# Calculated density of states near the Fermi level, Fermi velocity and volume per atom for crystals that contain titanium

Let us work through a set of 8 crystals that contain titanium. Their density of states near the Fermi level, Fermi velocity and volume per atom were calculated with SIESTA at the PBEsol level and are listed below. The mean atomic mass listed here follows from the formula and does not depend on the calculations.

```
crystal  structure  DOS within 0.2 eV of the Fermi level (states/eV per atom)  mean Fermi velocity (×10⁵ m/s)  mean atomic mass (u)  volume per atom (Å³)
TiCrN2      P4/mmm                                                        0.4                            5.24                 31.97                   9.0
HfTiN2        R-3m                                                        0.4                            6.69                 63.59                  10.5
TiTaRe2       P2/m                                                        0.5                            5.43                150.31                  15.4
TiTaN2        Imm2                                                        0.7                            2.54                 64.21                  10.1
Ti2RuMo     P4/mmm                                                        0.7                            5.22                 73.19                  14.8
TiAgRu2    Heusler                                                        1.0                            3.26                 89.47                  14.7
TiNi     CsCl type                                                        1.3                            3.51                 53.28                  13.1
La2ScTi       Pmm2                                                        1.9                            1.71                 92.66                  26.4
```

Of all the crystals listed, La2ScTi has the largest volume per atom, 26.4 Å³, while TiCrN2 has the smallest, 9.0 Å³. There is a clear tendency here: where the mean atomic mass is higher, the volume per atom is usually larger too. A departure from this is found for TiTaN2 and TiNi. Although the mean atomic mass of TiTaN2 is higher (64.21 u versus 53.28 u), its volume per atom is smaller (10.1 Å³ versus 13.1 Å³).